For each of 7 point defects in crystals that contain sulfur, the workflow calculated the maximum shift of a host atom, outward shift of the neighbours and density of states near the Fermi level with r2SCAN, using VASP 6.6.1. The results are collected in the following table.

| crystal | crystal structure | defect | max. shift of a host atom (Å) | mean outward shift of neighbours (Å) | DOS within 0.4 eV of the Fermi level (states/eV per atom) |
|---|---|---|---|---|---|
| Co2NiS4 | spinel | Ni vacancy, cell of 27 atoms | 0.032 | 0.026 | 0.56 |
| CuS | P6_3/mmc | S vacancy (4-fold site), cell of 35 atoms | 1.015 | -0.481 | 0.47 |
| NiSbS | P2_13 | S vacancy, cell of 23 atoms | 0.432 | -0.036 | 0.45 |
| TaS2 | – | S-on-Ta antisite, sheet, cell of 36 atoms | 0.176 | -0.144 | 0.40 |
| CoS2 | Pa-3 | Co vacancy, cell of 23 atoms | 0.072 | 0.064 | 0.30 |
| Cu3SbS4 | I-42m | Cu-on-S antisite, cell of 32 atoms | 0.407 | 0.210 | 0.26 |
| CuAsS | Pnma | S-on-Cu antisite, cell of 24 atoms | 0.489 | 0.195 | 0.26 |

In general, a larger outward shift of the neighbours goes along with a lower density of states near the Fermi level in these crystals, with some exceptions. One exception is the Ni vacancy in Co2NiS4 compared with the S-on-Ta antisite in TaS2. Although the outward shift of the neighbours of the Ni vacancy in Co2NiS4 is larger, at 0.026 Å against -0.144 Å, its density of states near the Fermi level of 0.56 states/eV per atom is higher than the 0.40 states/eV per atom of the S-on-Ta antisite in TaS2. Of the crystals in the table, the Cu-on-S antisite in Cu3SbS4 has the largest outward shift of the neighbours, at 0.210 Å, and the S vacancy in CuS the smallest outward shift of the neighbours, at -0.481 Å.